This table collects calculated minimum direct gaps for 7 crystals that contain phosphorus, obtained with HSE06 in VASP. All structures used here had first been relaxed with r2SCAN. The mean atomic mass is taken from the formula, so it is not an output of the calculations.

\begin{tabular}{lrr}
\hline
crystal & mean atomic mass (u) & minimum direct gap (eV) \\
\hline
Al2PN (P3m1) & 24.74 & 0.3 \\
In2BP3 (P3m1) & 55.56 & 0.5 \\
AlB2SbP2 (P3m1) & 38.72 & 1.3 \\
Al6SbAs2P3 (Cm) & 43.87 & 1.6 \\
Al3In2As3P2 (R3m) & 59.73 & 1.7 \\
Sc2BeP2S (P-6m2) & 32.16 & 2.0 \\
Al3GaAsP3 (Pmm2) & 39.81 & 2.2 \\
\hline
\end{tabular}

In this table, the mean atomic mass and the minimum direct gap show no clear relation. The minimum direct gap of Al3GaAsP3, 2.2 eV, is the largest value in the table, and that of Al2PN, 0.3 eV, is the smallest. On average, the minimum direct gap is 1.8 eV for the 3 crystals that contain arsenic and 1.0 eV for the rest.